Listed here are defect formation energy and maximum gap near the Fermi level for 10 point defects in crystals that contain silicon. They were obtained from calculations with GPAW 26.7.0 at the PBE level.

```
crystal	crystal structure	defect	defect formation energy (eV)	max. gap near the Fermi level (eV)
SiGe3O8	Immm	O vacancy (site 3 of 3), cell of 35 atoms	4.260	1.5
Si7Ge	Cm	Ge vacancy, cell of 31 atoms	3.009	0.6
SiC	zinc blende	H interstitial, cell of 55 atoms	2.589	1.3
Ti2Si3C5	P3m1	C vacancy (site 2 of 5), cell of 29 atoms	2.543	0.9
Li4SiGeS6	Cm	S vacancy (site 3 of 4), cell of 35 atoms	2.514	1.9
Si5GeC6	P3m1	C-on-Ge antisite, cell of 48 atoms	1.945	1.7
OsSi	P2_13	Os vacancy, cell of 31 atoms	0.716	0.3
Si3Sn	R3m	Si-on-Sn antisite, cell of 28 atoms	0.079	0.3
SiGe	Pmc2_1	Ge-on-Si antisite (next to 3 Ge and 1 Si), cell of 24 atoms	0.037	0.6
Si2GeN4	Pm	Si-on-Ge antisite (site 2 of 2), cell of 28 atoms	-2.491	3.5
```

The 6 crystals that contain germanium have a mean maximum gap near the Fermi level of 1.6 eV. For the others the mean is 0.7 eV. The maximum gap near the Fermi level and the defect formation energy show no consistent trend with respect to each other here.